# Computed volume per atom and density for crystals of space group P4mm

I calculated the volume per atom and density of 12 crystals of space group P4mm with revPBE, using SIESTA 5.4.2, and collect the results in the table below. I obtained the mean atomic mass from the chemical formula alone, not from the calculations.

```
crystal     mean atomic mass (u)  volume per atom (Å³)  density (g/cm³)
SrTiO3                        37                  12.5             4.87
WMoO6                         47                  14.8             5.27
Ba2SrTi3O9                    43                  13.4             5.37
BaTiO3                        47                  13.7             5.66
ZrTi2NbN4                     42                  10.8             6.46
PbTiO3                        61                  14.6             6.89
ZrHfTi2N4                     53                  11.1             7.88
ZrTi2TaN4                     53                  10.8             8.17
Ti2ZnPt                       89                  16.0             9.24
Zr2ZnPt                      111                  19.1             9.65
TiZn2Ni2Au                    82                  14.1             9.66
Hf2ZnPt                      154                  18.6            13.80
```

The density ranges from 4.87 g/cm³ for SrTiO3 to 13.80 g/cm³ for Hf2ZnPt. On the whole, the density rises with the mean atomic mass: where the mean atomic mass is higher, the density is mostly higher too. This does not hold for WMoO6 and ZrTi2NbN4. Although WMoO6 has the higher mean atomic mass (47 u against 42 u), its density (5.27 g/cm³) is lower than that of ZrTi2NbN4 (6.46 g/cm³). The lower density of WMoO6 compared with ZrTi2NbN4, despite its heavier atoms, follows from its volume per atom: 14.8 Å³ for WMoO6 against 10.8 Å³ for ZrTi2NbN4. The series Ti2ZnPt 9.24 g/cm³, Zr2ZnPt 9.65 g/cm³, Hf2ZnPt 13.80 g/cm³ differs only in one element, taken down a group, and the density rises monotonically along it.